Point defects in crystals that contain magnesium: maximum gap near the Fermi level and maximum atomic spin moment

This entry collects calculated values of the maximum gap near the Fermi level and maximum atomic spin moment for 6 point defects in crystals that contain magnesium. All calculations were carried out in SIESTA at the optB88-vdW level. All structures used here were previously relaxed with PBEsol.

```
crystal    crystal structure                                      defect  max. gap near the Fermi level (eV)  max. spin moment of an atom (μB)
MgO                rock salt                   P-doped, cell of 32 atoms                                3.04                              0.48
Mg6ZnO7                 R-3m                                     4.76% N                                2.93                              0.69
MgZnO2                  P3m1  Mg vacancy (site 3 of 3), cell of 35 atoms                                2.02                              0.38
MgZn2O3                   Cm                  Cu-doped, cell of 36 atoms                                1.00                              0.57
MgZnCd2S4               P3m1                  Fe-doped, cell of 32 atoms                                0.91                              3.35
Mg4ZnO5                 R-3m                  Au-doped, cell of 40 atoms                                0.85                              0.47
```

The largest maximum gap near the Fermi level in the table belongs to P-doped MgO (3.04 eV), the smallest to Au-doped Mg4ZnO5 (0.85 eV). The maximum gap near the Fermi level does not appear to follow the maximum atomic spin moment in any systematic way for the crystals listed here.